# Calculated mean nearest-neighbour distance and formation energy of crystals of space group F-43m

We calculated the mean nearest-neighbour distance and formation energy of 14 crystals of space group F-43m with r2SCAN in VASP and give the results in the table.

| crystal | mean nearest-neighbour distance (Å) | formation energy (eV/atom) |
|---|---|---|
| KSrZrNbO6 | 2.177 | -3.24 |
| SrLaTiFeO6 | 2.109 | -3.12 |
| SrCaHfSnO6 | 2.198 | -3.06 |
| Mg4ZrSnO8 | 2.005 | -2.91 |
| Mg4TiSnO8 | 1.946 | -2.87 |
| BeMoO4 | 1.640 | -2.40 |
| TaAlCuPt | 2.690 | -0.45 |
| In2AsP | 2.585 | -0.37 |
| TiAlIr4 | 2.702 | -0.22 |
| ZrVMnOs | 2.676 | -0.19 |
| TaNbCo4 | 2.490 | -0.03 |
| InAuPdSn | 2.965 | 0.00 |
| InNi2Cu | 2.567 | 0.00 |
| Cd2AgSn | 3.070 | 0.17 |

No crystal here has a formation energy above that of Cd2AgSn, which is 0.17 eV/atom, and none has one below that of KSrZrNbO6, which is -3.24 eV/atom. The mean nearest-neighbour distance and the formation energy tend to go together. A larger mean nearest-neighbour distance usually comes with a higher formation energy. One case against the tendency: KSrZrNbO6 has a mean nearest-neighbour distance of 2.177 Å and BeMoO4 one of 1.640 Å, but the formation energy of KSrZrNbO6 (-3.24 eV/atom) is lower than that of BeMoO4 (-2.40 eV/atom). The same holds for TaAlCuPt against TaNbCo4. With 2.690 Å, the mean nearest-neighbour distance of TaAlCuPt is larger than that of TaNbCo4 (2.490 Å), and still the formation energy of TaAlCuPt, -0.45 eV/atom, is lower than that of TaNbCo4, -0.03 eV/atom.